## Overview of elastic constant C13 and density in crystals of three elements

Below are the elastic constant C13 and density of 10 crystals of three elements. All values come from PET-OMAD-S calculations run in UPET.

<table>
<tr><th>crystal</th><th>structure</th><th>C13 (GPa)</th><th>density (g/cm³)</th></tr>
<tr><td>Ir6Si2Ge</td><td>P-6</td><td>185.1</td><td>16.83</td></tr>
<tr><td>LiCdPt6</td><td>P4/mmm</td><td>168.5</td><td>17.99</td></tr>
<tr><td>TiWN</td><td>P4/nmm</td><td>130.9</td><td>11.52</td></tr>
<tr><td>TiZnO3</td><td>R-3</td><td>114.5</td><td>5.23</td></tr>
<tr><td>InBN2</td><td>P3m1</td><td>110.1</td><td>6.09</td></tr>
<tr><td>NaYBi6</td><td>P4/mmm</td><td>46.4</td><td>9.73</td></tr>
<tr><td>BaMoO4</td><td>I4_1/a</td><td>42.8</td><td>5.00</td></tr>
<tr><td>LaScPb</td><td>I4/mmm</td><td>35.8</td><td>7.41</td></tr>
<tr><td>Al2InAs3</td><td>P3m1</td><td>34.1</td><td>4.43</td></tr>
<tr><td>ZnAl2Te4</td><td>P-42m</td><td>25.4</td><td>5.02</td></tr>
</table>

As a rule, the elastic constant C13 rises as the density rises, although individual crystals deviate. One exception is NaYBi6 compared with TiZnO3. Its density of 9.73 g/cm³ exceeds the 5.23 g/cm³ of TiZnO3, while its elastic constant C13 of 46.4 GPa is lower than the 114.5 GPa of TiZnO3. The largest and smallest values of density are found for LiCdPt6 (17.99 g/cm³) and Al2InAs3 (4.43 g/cm³) respectively.